**Computed Fermi velocity, basal-plane Drude plasma energy and basal-plane product of resistivity and mean free path of crystals that contain ruthenium**

Each row holds one of 7 crystals that contain ruthenium. The columns give the Fermi velocity, basal-plane Drude plasma energy and basal-plane product of resistivity and mean free path, calculated with PBE in VASP. The crystal structures had been relaxed with PBEsol before these calculations.

| crystal | structure | mean Fermi velocity (×10⁵ m/s) | basal-plane Drude plasma energy (eV) | basal-plane product of resistivity and mean free path (×10⁻¹⁶ Ω m²) |
|---|---|---|---|---|
| RuMo | R-3m | 5.70 | 9.290 | 4.16 |
| NiRuSiGe | P4mm | 4.94 | 5.167 | 11.35 |
| NiRu | R-3m | 3.77 | 7.977 | 4.45 |
| IrRu | P-3m1 | 5.38 | 8.419 | 4.87 |
| RhRu | P-3m1 | 4.55 | 8.012 | 4.40 |
| RhRu | R-3m | 6.24 | 9.596 | 3.83 |
| IrRuSiGe | P4mm | 5.02 | 6.071 | 10.38 |

RhRu (R-3m) has the highest basal-plane Drude plasma energy, with 9.596 eV. NiRuSiGe has the lowest, with 5.167 eV. As a rule, a higher basal-plane Drude plasma energy comes with a smaller basal-plane product of resistivity and mean free path. The trend is clear but not strict. IrRu and NiRu form an exception. The basal-plane Drude plasma energy of IrRu is 8.419 eV, against 7.977 eV for NiRu. The basal-plane product of resistivity and mean free path of IrRu is 4.87 ×10⁻¹⁶ Ω m², which is larger than the 4.45 ×10⁻¹⁶ Ω m² of NiRu.